Calculated values of minimum direct gap, volume per atom, formation energy and density for 8 crystals that contain sulfur follow. Method: r2SCAN, program: GPAW.

| crystal | structure | minimum direct gap (eV) | volume per atom (Å³) | formation energy (eV/atom) | density (g/cm³) |
|---|---|---|---|---|---|
| Be2SeS | P-4m2 | 3.22 | 15.864 | -1.0743 | 3.38 |
| Ga2HgS4 | I-4 | 2.09 | 23.063 | -0.7024 | 4.82 |
| Na3AsS4 | I-43m | 1.93 | 21.906 | -0.9417 | 2.58 |
| Zn2CdHg2S5 | Imm2 | 1.03 | 23.081 | -0.6517 | 5.79 |
| Pb2SeS | R-3m | 0.62 | 27.926 | -0.6763 | 7.81 |
| CuBiS2 | I-42d | 0.45 | 24.337 | -0.2467 | 5.74 |
| Ga4TeSeS2 | Fmm2 | 0.26 | 24.522 | -0.4441 | 4.65 |
| HfS | wurtzite | 0.25 | 20.813 | -1.1755 | 8.40 |

Crystals with a larger volume per atom mostly have a higher formation energy as well. Compare Pb2SeS with CuBiS2: volume per atom 27.926 Å³ and 24.337 Å³, formation energy -0.6763 eV/atom and -0.2467 eV/atom. Here the larger volume per atom comes with the lower formation energy.